**Films with (11-20) faces: ionisation energy, electron affinity and minimum direct gap**

Below are ionisation energy, electron affinity and minimum direct gap for 15 films with (11-20) faces. The values come from PBE+D3(BJ) calculations run in VASP 6.6.1. Geometries were taken from r2SCAN relaxations done before these calculations.

```
crystal            crystal structure    film  ionisation energy (eV)  electron affinity (eV)  minimum direct gap (eV)
KSrCO3F(11-20)                 P-6m2  13.1 Å                   5.425                     1.8                      3.6
MgZnSe2(11-20)                  P3m1  10.4 Å                   5.905                     3.6                      2.3
Al4GaSb5(11-20)                  R3m   4.3 Å                   5.082                     3.7                      1.5
GaAs(11-20)                 wurtzite   8.1 Å                   5.177                     3.7                      1.6
Ga2BAs3(11-20)                  P3m1   3.9 Å                   5.416                     3.8                      1.7
Cd2PI(11-20)                    P3m1   8.7 Å                   5.268                     3.9                      1.4
AlInSbP(11-20)                   R3m   8.6 Å                   5.062                     3.9                      1.2
AlGa2InSb4(11-20)                R3m  11.0 Å                   4.591                     4.0                      0.6
In5Sb2P3(11-20)                  R3m   6.5 Å                   4.955                     4.4                      0.6
Hg3TeS2(11-20)                  P3m1   8.8 Å                   5.272                     4.5                      0.8
GaInAs2(11-20)                   R3m   6.2 Å                   4.970                     4.6                      0.7
AlGaInAs3(11-20)                P3m1   6.2 Å                   5.125                     4.7                      0.7
InN(11-20)                  wurtzite   5.4 Å                   5.140                     4.8                      0.4
Al4Sb3As(11-20)                  R3m   6.4 Å                   5.031                     4.9                      0.2
Al5SbAs3P(11-20)                 R3m   6.1 Å                   5.134                     5.0                      0.2
```

The table shows a tendency: a larger electron affinity goes mostly with a smaller minimum direct gap. The tendency does not always hold. For Hg3TeS2(11-20), the electron affinity is larger than for AlGa2InSb4(11-20) (4.5 eV against 4.0 eV), and still its minimum direct gap is larger (0.8 eV against 0.6 eV).